The table below collects the transverse speed of sound, elastic constant C12 and shear modulus for 10 crystals that contain zinc, computed with PBE in the unnamed plane-wave code.

| crystal | transverse speed of sound (km/s) | C12 (GPa) | shear modulus (GPa) |
|---|---|---|---|
| ZnCd3Te2Se2 (P3m1) | 1.59 | 31.8 | 13.67 |
| ZnHg3Se4 (P-43m) | 1.50 | 39.5 | 16.08 |
| Zn3Cd2Te3Se2 (R3m) | 1.85 | 29.6 | 18.51 |
| ZnSnPF (P4/mmm) | 1.95 | 28.5 | 18.80 |
| MgZnTe2 (P4/mmm) | 1.94 | 40.8 | 21.11 |
| ZnCdO2 (P-4m2) | 2.11 | 63.9 | 27.00 |
| ZrZnF6 (Fm-3m) | 2.96 | 37.5 | 29.07 |
| ZnGeAs2 (I-42d) | 2.70 | 41.8 | 37.03 |
| ZnO (zinc blende) | 2.73 | 115.4 | 40.97 |
| Zn2NiO3 (P-3m1) | 3.07 | 134.9 | 62.78 |

Broadly, crystals with a higher elastic constant C12 also have a higher shear modulus, though not every pair follows this. Not every pair fits. With 31.8 GPa, ZnCd3Te2Se2 has a higher elastic constant C12 than ZnSnPF (28.5 GPa), and still its shear modulus of 13.67 GPa is lower than that of ZnSnPF, 18.80 GPa. Averaging the elastic constant C12 over the 3 crystals that contain oxygen gives 104.7 GPa. Over the others it gives 35.6 GPa. Here the calculations say nothing about whether each crystal can be made. Some of them exist only on paper.